## Crystals that contain indium: Poisson's ratios

Calculations with PET-OMat-S+D3(BJ) in UPET gave Poisson's ratios for 8 crystals that contain indium, as tabulated below. Unlike the other columns, mean atomic mass follows from the formula alone.

\begin{tabular}{lrrr}
\hline
crystal & structure & Poisson's ratio & mean atomic mass (u) \\
\hline
Sc6AlInN8 & Pm & 0.22 & 32.72 \\
In4SbP3 & P-43m & 0.29 & 84.25 \\
In4Bi2Te8Se & Cm & 0.34 & 131.80 \\
AlGaInP3 & Cm & 0.28 & 50.74 \\
YScInN3 & Cmmm & 0.23 & 48.45 \\
In8As5P3 & Pm & 0.30 & 86.63 \\
In5AsP4 & I-4 & 0.29 & 77.29 \\
Ga4InAs4P & I-4 & 0.26 & 72.44 \\
\hline
\end{tabular}

In4Bi2Te8Se has the highest Poisson's ratio, 0.34, and Sc6AlInN8 the lowest, 0.22. In most pairs of crystals, the one with the higher Poisson's ratio also has the higher mean atomic mass. The tendency does not hold for AlGaInP3 and Ga4InAs4P. With Poisson's ratio values of 0.28 and 0.26, the mean atomic mass of AlGaInP3 is lower: 50.74 u against 72.44 u.